**Mean nearest-neighbour distance, work function and density of states near the Fermi level of films that contain germanium**

Listed below are the mean nearest-neighbour distance, work function and density of states near the Fermi level of 16 films that contain germanium. All values were obtained from PBE calculations in Quantum ESPRESSO.

| crystal | crystal structure | film | mean nearest-neighbour distance (Å) | work function (eV) | DOS within 0.2 eV of the Fermi level (states/eV per atom) |
|---|---|---|---|---|---|
| GePb3C2(11-20) | P3m1 | 6.0 Å | 2.130 | 3.6 | 0.2 |
| Pt2SiGe(100) | Pmma | 7.5 Å | 2.471 | 4.9 | 0.3 |
| Pd2SiGe(001) | P2_1/m | 18.9 Å | 2.469 | 4.5 | 0.4 |
| Ni2SiGe(001) | P2_1/m | 17.3 Å | 2.313 | 4.4 | 0.4 |
| Li2CuGe(110) | F-43m | 8.5 Å | 2.482 | 3.9 | 0.4 |
| PtIrGe2(010) | Pmc2_1 | 6.3 Å | 2.433 | 4.7 | 0.4 |
| Ni4Si3Ge(100) | – | 10 Å, Ge at the surface | 2.313 | 4.6 | 0.4 |
| LaCu2Ge2(100) | I4/mmm | 6.4 Å | 2.589 | 3.9 | 0.6 |
| Ta3Si4Ge2(001) | C2 | 13.3 Å | 2.602 | 4.3 | 0.6 |
| NiRuGe2(110) | P4/mmm | 8.6 Å | 2.529 | 4.6 | 0.7 |
| LaPtGe(110) | I4_1md | 7.6 Å | 2.677 | 3.5 | 0.7 |
| MoGe2(101) | I4/mmm | 6.2 Å | 2.650 | 4.7 | 0.8 |
| ZrTiGe2(11-20) | R-3m | 3.8 Å | 2.543 | 4.3 | 0.9 |
| CoGe(110) | CsCl type | 4.1 Å | 2.495 | 4.8 | 1.0 |
| Nb2GeSe(100) | Imm2 | 5.2 Å | 2.573 | 4.2 | 1.1 |
| VMoGe4(010) | P2_1/m | 3.4 Å | 2.532 | 4.4 | 1.3 |

In this set of crystals, the mean nearest-neighbour distance does not follow the work function in any clear way. Of the crystals in the table, Pt2SiGe(100) has the largest work function (4.9 eV) and LaPtGe(110) the smallest work function (3.5 eV).